**Computed lattice parameter a, density of states near the Fermi level and Fermi velocity of crystals with the Heusler structure**

This data set lists the lattice parameter a, density of states near the Fermi level and Fermi velocity of 10 crystals with the Heusler structure, all calculated with WC in GPAW.

```
crystal	a (Å)	DOS within 0.2 eV of the Fermi level (states/eV per atom)	mean Fermi velocity (×10⁵ m/s)
LiIn2Rh	6.4473	0.373	8.965
LiMg2Hg	6.7321	0.255	11.091
LiMg2Zn	6.5744	0.256	10.879
MnNi2Sn	5.9693	0.667	4.377
GaPt2Re	6.2336	1.155	2.878
LiMg2Tl	6.9097	0.278	7.095
AlCu2Ru	5.8742	0.629	3.566
GaPt2W	6.2736	0.802	4.449
LiInAg2	6.5152	0.273	12.599
Li2CuBi	6.4469	0.342	7.291
```

The lattice parameter a ranges from 5.8742 Å for AlCu2Ru to 6.9097 Å for LiMg2Tl. As a general tendency, the density of states near the Fermi level is lower where the lattice parameter a is larger. GaPt2Re and AlCu2Ru go against this tendency. The lattice parameter a of GaPt2Re (6.2336 Å) is larger than that of AlCu2Ru (5.8742 Å), yet its density of states near the Fermi level (1.155 states/eV per atom) is higher than the density of states near the Fermi level of AlCu2Ru (0.629 states/eV per atom). For the 6 crystals in the table that contain lithium, the lattice parameter a averages 6.6043 Å, while the remaining crystals average 6.0877 Å.